Calculated values of elastic constant C11 and density of states near the Fermi level for crystals of the Cu3Au type

The following table gives calculated values of the elastic constant C11 and density of states near the Fermi level for 17 crystals of the Cu3Au type. All calculations were carried out with r2SCAN in GPAW 26.7.0.

<table>
<tr><th>crystal</th><th>C11 (GPa)</th><th>DOS within 0.2 eV of the Fermi level (states/eV per atom)</th></tr>
<tr><td>Ru3W</td><td>476.0</td><td>0.861</td></tr>
<tr><td>TiNi3</td><td>323.9</td><td>0.350</td></tr>
<tr><td>MnPt3</td><td>307.8</td><td>0.716</td></tr>
<tr><td>FePd3</td><td>245.5</td><td>0.562</td></tr>
<tr><td>NbZn3</td><td>214.1</td><td>0.328</td></tr>
<tr><td>YAl3</td><td>171.0</td><td>0.280</td></tr>
<tr><td>AgAu3</td><td>159.9</td><td>0.262</td></tr>
<tr><td>TiZn3</td><td>139.1</td><td>0.739</td></tr>
<tr><td>ZrZn3</td><td>138.5</td><td>0.618</td></tr>
<tr><td>MnAg3</td><td>118.4</td><td>0.383</td></tr>
<tr><td>Mg3Sn</td><td>92.3</td><td>0.375</td></tr>
<tr><td>LaTl3</td><td>74.4</td><td>0.528</td></tr>
<tr><td>CaSn3</td><td>72.8</td><td>0.287</td></tr>
<tr><td>Mg3P</td><td>69.5</td><td>0.376</td></tr>
<tr><td>Mg3Bi</td><td>53.9</td><td>0.365</td></tr>
<tr><td>NaPb3</td><td>50.1</td><td>0.482</td></tr>
<tr><td>Cs3Sr</td><td>3.5</td><td>1.202</td></tr>
</table>

The elastic constant C11 ranged from 3.5 GPa for Cs3Sr to 476.0 GPa for Ru3W. Across these crystals, the elastic constant C11 did not follow the density of states near the Fermi level in any recognisable way. Crystals that contain magnesium, of which there were 3, had a mean elastic constant C11 of 71.9 GPa, compared with 178.2 GPa for all others.